UPET was used with PET-OMAD-S to calculate volume per atom and density. The calculations cover 10 crystals of space group P-43m. The table below gives the results. Mean atomic masses are taken from the chemical formulas. They are not outputs of the calculations.

| crystal | mean atomic mass (u) | volume per atom (Å³) | density (g/cm³) |
|---|---|---|---|
| ZnGa3N4 | 41.32 | 11.474 | 5.980 |
| Ga4C | 58.18 | 15.460 | 6.249 |
| Zn4S3O | 46.71 | 17.123 | 4.530 |
| NaLi7Se4 | 32.29 | 18.699 | 2.867 |
| Si4GeSn3 | 67.64 | 25.404 | 4.421 |
| Ge5Sn3 | 89.91 | 27.072 | 5.515 |
| Cu3AgI4 | 100.76 | 28.127 | 5.949 |
| NbAg3Se4 | 91.55 | 28.222 | 5.387 |
| LiAg3I4 | 104.77 | 33.258 | 5.231 |
| Li3NbTe4 | 78.02 | 34.109 | 3.798 |

The volume per atom ranges from 11.474 Å³ for ZnGa3N4 to 34.109 Å³ for Li3NbTe4. Crystals with a larger volume per atom mostly have a higher mean atomic mass as well.

Compare Li3NbTe4 with Cu3AgI4. The volume per atom is 34.109 Å³ for Li3NbTe4 and 28.127 Å³ for Cu3AgI4, so it is larger for Li3NbTe4. The mean atomic mass is 78.02 u for Li3NbTe4 and 100.76 u for Cu3AgI4, which is lower for Li3NbTe4. The mean volume per atom is 29.869 Å³ for the 3 crystals that contain silver and 21.334 Å³ for all others.